Calculations with EAM in LAMMPS 22 Jul 2025 gave the volumes per atom of 10 crystals that contain aluminium. These values are collected in the table. The mean atomic mass is not a calculated result. It follows from the formula.

| crystal | volume per atom (Å³) | mean atomic mass (u) |
|---|---|---|
| TaAl (P-3m1) | 17.68 | 103.97 |
| Al4NiPt3 (Im-3m) | 14.51 | 93.98 |
| TaAl2 (P6_222) | 17.44 | 78.30 |
| AlCoAg2 (Heusler) | 15.79 | 75.41 |
| Al3Cu4Ag3 (P3m1) | 15.08 | 65.87 |
| AlCo2Ag (P-6m2) | 14.04 | 63.18 |
| AlNi2Cu3 (Pm) | 12.25 | 55.83 |
| AlNiCu3 (Cm) | 12.58 | 55.26 |
| Al7Cu (Fm-3m) | 16.02 | 31.55 |
| MgAl2 (Cmmm) | 18.24 | 26.09 |

For MgAl2, the volume per atom is 18.24 Å³. No other crystal here reaches that. At the other end stands AlNi2Cu3, with 12.25 Å³. No clear trend links the mean atomic mass to the volume per atom in these crystals. Compare AlCoAg2 and Al7Cu. Their volume per atom is close, at 15.79 Å³ and 16.02 Å³. Their mean atomic mass is far apart, at 75.41 u and 31.55 u.